Crystals of space group Pm that contain sulfur: mean nearest-neighbour distance and shear modulus

I calculated the mean nearest-neighbour distance and shear modulus for 10 crystals of space group Pm that contain sulfur with PET-OMat-S, using UPET, and put the results in the table below. The mean atomic mass column comes straight from the formula, not from the calculations.

| crystal | mean nearest-neighbour distance (Å) | shear modulus (GPa) | mean atomic mass (u) |
|---|---|---|---|
| ZnSn5Se5S | 2.659 | 9.2 | 90 |
| Ga4TeSeS2 | 2.414 | 13.2 | 69 |
| Al3In9S14 | 2.518 | 15.3 | 60 |
| Pb8Te3SeS4 | 3.024 | 16.8 | 140 |
| Zn2Hg2TeSeS2 | 2.469 | 19.0 | 100 |
| Cu6AsPS8 | 2.219 | 32.9 | 46 |
| Nb2FeCoS2 | 2.337 | 34.8 | 61 |
| MnCoTe2S2 | 2.365 | 61.6 | 72 |
| Co2Sb2PS | 2.344 | 68.0 | 71 |
| Fe2Sb2PS | 2.353 | 73.7 | 70 |

Crystals with a larger mean nearest-neighbour distance mostly have a lower shear modulus, though not in every case. Fe2Sb2PS and Cu6AsPS8 go against it. The mean nearest-neighbour distance of Fe2Sb2PS is larger than that of Cu6AsPS8 (2.353 Å and 2.219 Å), but the shear modulus of Fe2Sb2PS is higher: 73.7 GPa compared with 32.9 GPa. Pb8Te3SeS4 and Ga4TeSeS2 are another exception: Pb8Te3SeS4 has the larger mean nearest-neighbour distance (3.024 Å against 2.414 Å), but its shear modulus is higher (16.8 GPa against 13.2 GPa). Compare Nb2FeCoS2 (mean nearest-neighbour distance 2.337 Å, shear modulus 34.8 GPa) with Fe2Sb2PS (mean nearest-neighbour distance 2.353 Å, shear modulus 73.7 GPa): close in the first, clearly apart in the second.